Table of minimum direct gap and effective hole mass: crystals that contain lanthanum

For this sheet I ran r2SCAN+rVV10 calculations in VASP 6.6.1 on 10 crystals that contain lanthanum. The table gives the resulting minimum direct gap and effective hole mass. All structures were first relaxed with PBE, and I used them as they were. The mean atomic mass is not a result of my calculations. It follows directly from the formula.

```
crystal            minimum direct gap (eV)  mean atomic mass (u)  hole mass (mₑ)
LaYCr2O6 (R3)                          2.4                    43            4.03
LaScSb2O6 (R3m)                        3.8                    52            2.58
NaLaW2O8 (I-4)                         4.5                    55            2.51
NaCaLaCl6 (P312)                       5.0                    46            1.70
LaY2ScO6 (R3)                          4.9                    46            1.67
NaCaLaBr6 (P312)                       4.2                    76            1.26
LaLuAl2O6 (I-42m)                      4.3                    46            1.13
LaScAl2O6 (I-42m)                      3.5                    33            1.07
NaCaLaI6 (P312)                        3.3                   107            0.89
LaYAl2O6 (P4/mmm)                      3.7                    38            0.84
```

Knowing the minimum direct gap of a crystal in this table tells me little about its effective hole mass. Down the group, the effective hole mass drops at every step: NaCaLaCl6 1.70 mₑ, NaCaLaBr6 1.26 mₑ, NaCaLaI6 0.89 mₑ. In this table LaYCr2O6 has the largest effective hole mass, 4.03 mₑ, and LaYAl2O6 the smallest, 0.84 mₑ. Of the crystals in the table, 3 contain aluminium. Their mean effective hole mass is 1.01 mₑ, against 2.09 mₑ for the remaining ones.